# Computed density, bulk modulus and shear modulus of crystals of space group Cm

The following table holds the density, bulk modulus and shear modulus of 8 crystals of space group Cm. All values come from calculations with PET-OMat-S in UPET 0.3.1.

| crystal | density (g/cm³) | bulk modulus (GPa) | shear modulus (GPa) |
|---|---|---|---|
| TaNb2Al7Ni2 | 6.110 | 134.3 | 79 |
| Ti2TaCo3 | 9.181 | 167.0 | 43 |
| Fe2NiPdPt2 | 14.145 | 159.6 | 109 |
| Ca4IBr7 | 3.303 | 23.8 | 10 |
| Ge4SnC | 5.408 | 62.7 | 37 |
| MnSnSbAsO8 | 4.851 | 59.7 | 33 |
| Zn3Cd2Se2S3 | 4.711 | 56.5 | 24 |
| CoNi2Pt4IrSi8 | 10.142 | 180.7 | 78 |

Among the crystals, Fe2NiPdPt2 reaches the highest density with 14.145 g/cm³, while Ca4IBr7 shows the lowest density with 3.303 g/cm³. In most cases a higher density comes with a higher shear modulus. A case that does not fit is the comparison of Ti2TaCo3 (density 9.181 g/cm³, shear modulus 43 GPa) with TaNb2Al7Ni2 (density 6.110 g/cm³, shear modulus 79 GPa), where the higher density is accompanied by a lower shear modulus. For the 3 crystals that contain nickel, the mean density is 10.132 g/cm³, compared with 5.491 g/cm³ for the rest.